Below are 13 crystals of space group R3m with their Fermi velocity and density of states near the Fermi level. All values are calculated: PBE, run in FLEUR. I relaxed all crystal structures with PBEsol before these calculations.

```
crystal	mean Fermi velocity (×10⁵ m/s)	DOS within 0.2 eV of the Fermi level (states/eV per atom)
TiMoC	2.627	0.72
NbCrSiC	2.644	0.91
NiAgAsCl	2.768	0.67
TiNbPC	3.379	0.37
CrAgTeSe	3.664	0.44
In2AsN	3.800	0.18
ZrAgTeSe	3.908	0.58
HfVCN	4.030	0.44
HgPbTeSe	5.879	0.26
NbGe2B	6.589	0.33
HfWCN	6.649	0.30
ZrNbCN	6.732	0.33
TaNbCN	7.785	0.29
```

Where the density of states near the Fermi level is higher, the Fermi velocity is mostly lower. Compare ZrNbCN and In2AsN. The density of states near the Fermi level of ZrNbCN is higher (0.33 states/eV per atom against 0.18 states/eV per atom), but its Fermi velocity, 6.732 ×10⁵ m/s, is higher than that of In2AsN, 3.800 ×10⁵ m/s. Of all entries, NbCrSiC has the highest density of states near the Fermi level (0.91 states/eV per atom) and In2AsN the lowest (0.18 states/eV per atom).